The table below lists the bulk modulus, volume per atom and Young's modulus of 18 crystals of space group Pm-3m. All values were calculated with MACE-MPA-0 in MACE.

| crystal | bulk modulus (GPa) | volume per atom (Å³) | Young's modulus (GPa) |
|---|---|---|---|
| TiV3Co8Sn4 | 177.79 | 13.574 | 76.62 |
| GaFe3C | 222.28 | 10.802 | 273.09 |
| SiGe3C4 | 186.59 | 10.422 | 289.84 |
| Ti4O | 141.41 | 13.845 | 138.27 |
| Lu3ScS4 | 104.29 | 19.256 | 128.06 |
| Nb4CN3 | 318.79 | 11.082 | 226.88 |
| Pb4Se3S | 45.22 | 29.544 | 57.49 |
| Cd4Se3S | 60.66 | 22.998 | 71.94 |
| Hf3WC4 | 314.64 | 11.896 | 525.07 |
| Hf3CrN4 | 243.39 | 11.147 | 279.96 |
| Ca3ZnO4 | 111.12 | 13.182 | 173.14 |
| Mn3AlC | 164.63 | 11.294 | 245.27 |
| Mn12Si3Ge | 148.48 | 11.140 | 203.43 |
| Mg4Se3S | 63.23 | 20.084 | 106.48 |
| YB6 | 168.00 | 9.948 | 137.31 |
| SnPb3O | 64.25 | 26.086 | 47.68 |
| Ti3CrN4 | 226.22 | 9.206 | 316.18 |
| Sc3GaO | 105.32 | 16.748 | 159.98 |

The volume per atom and the bulk modulus move mostly in opposite directions: a larger volume per atom usually goes with a lower bulk modulus. Compare Hf3WC4 with YB6: although Hf3WC4 has the larger volume per atom, 11.896 Å³ as opposed to 9.948 Å³, its bulk modulus (314.64 GPa) is higher than that of YB6 (168.00 GPa).